Calculated density of states near the Fermi level and distance to the site's neighbours for point defects in crystals that contain titanium

The table lists density of states near the Fermi level and distance to the site's neighbours for 12 point defects in crystals that contain titanium, all calculated at the PBE level with VASP.

```
crystal     crystal structure                      defect  DOS within 0.4 eV of the Fermi level (states/eV per atom)  mean distance to neighbours (Å)
Ti3Ir                   Pm-3n  Pt-doped, cell of 32 atoms                                                        1.3                             2.82
TiRu                CsCl type                      25% Zn                                                        0.6                             2.65
TiNiPt2Si4                 Pm                    6.25% Al                                                        0.5                             2.59
TiNb2Mo2N5               P3m1                       25% V                                                        0.3                             2.12
TiTaSi4                  Amm2  Al-doped, cell of 30 atoms                                                        0.4                             2.64
Ti2NbVSi8                Pmm2                    12.5% Ge                                                        0.5                             2.65
TiAl                     Pmmm                    16.7% Zn                                                        0.8                             2.87
Ti2O                CdI2 type                     12.5% W                                                        0.5                             2.24
TiAlPdAs               Pmn2_1                      25% Zn                                                        0.7                             2.86
Hf3Ti2CN4                 R3m                    16.7% Pb                                                        0.3                             2.54
TiN                 rock salt   W-doped, cell of 32 atoms                                                        0.4                             2.15
ZrTiC2                   R-3m   Y-doped, cell of 28 atoms                                                        0.2                             2.39
```

Of all entries, Pt-doped Ti3Ir has the highest density of states near the Fermi level (1.3 states/eV per atom) and Y-doped ZrTiC2 the lowest (0.2 states/eV per atom). In general, density of states near the Fermi level and distance to the site's neighbours go up together here, with a few departures. Compare Ti2O with 12.5% W with Al-doped TiTaSi4. The density of states near the Fermi level of Ti2O with 12.5% W is 0.5 states/eV per atom, that of Al-doped TiTaSi4 0.4 states/eV per atom, and yet the distance to the site's neighbours of Ti2O with 12.5% W (2.24 Å) is smaller than that of Al-doped TiTaSi4 (2.64 Å). Compare W-doped TiN with Hf3Ti2CN4 with 16.7% Pb as well. The density of states near the Fermi level of W-doped TiN is higher (0.4 states/eV per atom vs 0.3 states/eV per atom), while the distance to the site's neighbours of W-doped TiN is smaller (2.15 Å vs 2.54 Å). Splitting the table, the 3 crystals that contain nitrogen give a mean density of states near the Fermi level of 0.3 states/eV per atom, and the remaining ones 0.6 states/eV per atom.